### Calculated density of states near the Fermi level, band gap and mean nearest-neighbour distance for crystals that contain oxygen

This page collects calculated density of states near the Fermi level, band gap and mean nearest-neighbour distance for 8 crystals that contain oxygen. The calculations used WC in SIESTA. The mean atomic mass is not a calculated result. It follows from the formula.

| crystal | structure | DOS within 0.2 eV of the Fermi level (states/eV per atom) | band gap (eV) | mean atomic mass (u) | mean nearest-neighbour distance (Å) |
|---|---|---|---|---|---|
| ReMoO6 | P4mm | 0.2 | 0.0 | 47.3 | 1.8518 |
| AlAg3O3 | R32 | 0.5 | 0.0 | 56.9 | 1.9163 |
| InCu3O2 | R-3m | 0.1 | 0.0 | 56.2 | 1.9404 |
| ZnAu2SnO4 | P-3m1 | 0.7 | 0.0 | 80.3 | 2.0656 |
| LaTiO3 | cubic perovskite | 0.4 | 0.0 | 47.0 | 2.1210 |
| AlAgO3 | cubic perovskite | 0.2 | 0.0 | 36.6 | 2.1442 |
| BaNb2PbO6 | P4/mmm | 0.3 | 0.0 | 62.6 | 2.2011 |
| CdO | rock salt | 0.2 | 0.0 | 64.2 | 2.3532 |

CdO has the largest mean nearest-neighbour distance here (2.3532 Å). ReMoO6 has the smallest (1.8518 Å). We see no clear pattern between mean nearest-neighbour distance and mean atomic mass in this set.